Minimum direct gap, surface energy and ionisation energy for a set of films that contain gallium

The table lists minimum direct gap, surface energy and ionisation energy for 11 films that contain gallium. All values were obtained from r2SCAN+D3(BJ)-ATM calculations in the unnamed code.

```
crystal	crystal structure	film	minimum direct gap (eV)	surface energy (J/m²)	ionisation energy (eV)
GaCuS2(100)	Pmn2_1	3.8 Å	1.42	0.5	5.35
Ga2SbAs(11-20)	P3m1	6.3 Å	1.20	0.6	5.24
GaIn4P5(11-20)	R3m	4.1 Å	2.32	0.7	5.66
Ga2BSbAs2(11-20)	P3m1	3.9 Å	1.76	0.7	5.33
AlGaInP3(11-20)	P3m1	4.0 Å	2.51	0.8	5.91
AlGa3As2P2(010)	Cm	3.9 Å	2.33	0.8	5.73
GaInF6(11-20)	R-3	7.8 Å	4.32	0.9	10.07
GaCuO2(10-10)	P6_3/mmc	10.5 Å	1.52	1.1	5.04
AlGaCu2O4(11-20)	P-3m1	7.4 Å	1.25	1.5	4.67
Ga2O3(010)	Pbcn	7.5 Å	1.56	1.9	6.84
Al2GaInN4(100)	I-4	11.4 Å	0.80	3.0	5.05
```

We find the smallest minimum direct gap for Al2GaInN4(100), 0.80 eV, and the largest for GaInF6(11-20), 4.32 eV. A higher ionisation energy mostly goes with a larger minimum direct gap, though not in every case.

This does not hold for Ga2SbAs(11-20) and GaCuO2(10-10): Ga2SbAs(11-20) has the higher ionisation energy (5.24 eV against 5.04 eV), but its minimum direct gap is smaller (1.20 eV against 1.52 eV). Likewise, Ga2O3(010) shows a higher ionisation energy than GaIn4P5(11-20) (6.84 eV versus 5.66 eV), while its minimum direct gap (1.56 eV) is smaller than that of GaIn4P5(11-20) (2.32 eV). The 4 crystals that contain indium have a mean minimum direct gap of 2.49 eV, the others 1.58 eV.